VASP 6.6.1 calculations at the optB86b-vdW level were carried out for 19 crystals that contain oxygen, and the resulting band gaps are tabulated below. All crystal structures had first been relaxed with r2SCAN before the values were calculated. The mean atomic mass is not a result of the calculations but follows directly from the formula.

| crystal | structure | band gap (eV) | mean atomic mass (u) |
|---|---|---|---|
| NaLiO2 | P6_3/mmc | 2.27 | 15.5 |
| MgZn2O3 | P3m1 | 1.27 | 33.8 |
| HfSi2GeO8 | Pmmm | 1.79 | 36.3 |
| HfTi3O8 | Pmmm | 1.78 | 37.5 |
| Sc3O | P6_322 | 0.00 | 37.7 |
| Sr2VO4 | I4/mmm | 0.00 | 41.5 |
| Ti2TaNbO8 | Pmmm | 0.00 | 41.5 |
| CaTi2PbO6 | P4/mmm | 1.89 | 43.9 |
| GaIn2Cu3O6 | C2/m | 0.56 | 48.8 |
| CoPdO2 | R-3m | 0.00 | 49.3 |
| BaSrZr2O6 | P4/mmm | 3.28 | 50.3 |
| Ru3WO8 | P2/m | 0.00 | 51.3 |
| BiVO4 | I4_1/a | 2.13 | 54.0 |
| SrWO4 | I4_1/a | 4.35 | 55.9 |
| LaNbAlPbO6 | P4/nmm | 0.00 | 56.2 |
| La2ZrPbO6 | R32 | 1.81 | 67.2 |
| BaSrHf2O6 | P4/mmm | 3.71 | 67.8 |
| SrPbO3 | I4/mcm | 0.22 | 68.6 |
| Hf3PbO8 | Immm | 1.41 | 72.6 |

The band gap of HfTi3O8 (1.78 eV) is nearly the same as that of La2ZrPbO6 (1.81 eV), but the mean atomic mass differs clearly: 37.5 u against 67.2 u. The values in the table give no indication of a clear link between the band gap and the mean atomic mass. When the 5 crystals that contain strontium are taken separately, their mean band gap is 2.31 eV, against 1.06 eV for all others.